Lattice parameter b and density, calculated with rev-vdW-DF2 in CP2K, for 9 crystals of space group P2/m. Values are below. Mean atomic mass was taken from the chemical formula. No calculation involved.

```
crystal     b (Å)  density (g/cm³)  mean atomic mass (u)
ZrTaS4      3.474             5.44                 66.74
SrZn2N2     3.428             5.45                 49.28
HfPdS4      3.601             5.65                 68.86
PtWS4       3.415             7.41                 84.53
Ti6TaWC8    3.072             7.57                 46.75
PtWSe4      3.570             8.71                115.80
PtWTe4      3.829             8.98                148.22
InAu2PdSn4  4.440             9.08                136.25
ZrHfCN      3.261             9.99                 73.93
```

Crystals with a larger lattice parameter b mostly have a higher mean atomic mass too. Not without exceptions. ZrTaS4 is an exception with respect to PtWS4. Its lattice parameter b is larger (3.474 Å against 3.415 Å), but its mean atomic mass is lower (66.74 u against 84.53 u). Close in lattice parameter b, not in mean atomic mass. HfPdS4: 3.601 Å and 68.86 u. PtWSe4: 3.570 Å and 115.80 u.